Using UPET at the PET-OMAD-S level, we obtained the minimum optical phonon frequency, density and elastic constant C44 of 8 crystals of space group R3m, as listed below.

```
crystal      min. optical phonon at Γ (cm⁻¹)  density (g/cm³)  C44 (GPa)
HfCdAu2Sn2                                37             11.4       21.5
Hg4Te2SeS                                 13              7.9       10.4
Cd2Hg2Te3Se                               16              6.9       10.9
GaIn4Sb3As2                               26              5.6       19.1
SiSn2C5                                   67              5.5       39.5
Sn4Se3S5                                  55              5.0       22.4
Al3In2As5                                 33              4.6       25.6
MgGeAsP                                   57              3.6       20.3
```

Crystals with a higher minimum optical phonon frequency tend to have a higher elastic constant C44 as well. For MgGeAsP and Al3In2As5, the trend does not hold: the minimum optical phonon frequency is 57 cm⁻¹ for MgGeAsP and 33 cm⁻¹ for Al3In2As5, whereas the elastic constant C44 is 20.3 GPa and 25.6 GPa, respectively, so the elastic constant C44 of MgGeAsP is lower. At 39.5 GPa, the elastic constant C44 of SiSn2C5 is the highest in the table. That of Hg4Te2SeS, 10.4 GPa, is the lowest. For the 3 entries that contain selenium, the mean elastic constant C44 is 14.6 GPa, against 25.2 GPa for the others. Whether each of these crystals can actually be made is not established by such calculations. Some are known only on paper.